Heat capacity at 300 K and shear modulus for a set of crystals that contain indium

The heat capacity at 300 K and shear modulus listed here for 16 crystals that contain indium are calculated values. We obtained them with PET-OMAD-S in UPET.

```
crystal             isobaric heat capacity at 300 K (J/(K·mol of atoms))  shear modulus (GPa)
InB3P4 (I-42m)                                                        18                   84
InAlN2 (R-3m)                                                         20                  132
Al2InP2N (P3m1)                                                       20                   42
GaInO2 (R-3m)                                                         21                   77
InNi3N (Pm-3m)                                                        22                   69
In2AsP (I-42d)                                                        23                   29
In3SbP2 (I-4m2)                                                       23                   23
AlIn2Sb2P (I-4m2)                                                     23                   25
In2S3 (R-3c)                                                          23                   24
V2In (I4/mmm)                                                         24                   69
AlIn2Sb2As (I-4m2)                                                    24                   24
GaIn3Sb4 (P-43m)                                                      24                   21
GaInCu2Te4 (I-4)                                                      24                   20
InP (rock salt)                                                       24                   38
In2CdTe4 (I-4)                                                        25                   14
NaInSi (P4/nmm)                                                       25                   14
```

Of the crystals in the table, 3 contain nitrogen. Their shear modulus averages 81 GPa, while the other crystals average 36 GPa. The shear modulus and the heat capacity at 300 K mostly move in opposite directions: a higher shear modulus usually comes with a lower heat capacity at 300 K. V2In and In3SbP2 are an example where the tendency fails: the shear modulus of V2In is higher (69 GPa against 23 GPa), and still its heat capacity at 300 K, 24 J/(K·mol of atoms), is higher than the 23 J/(K·mol of atoms) found for In3SbP2.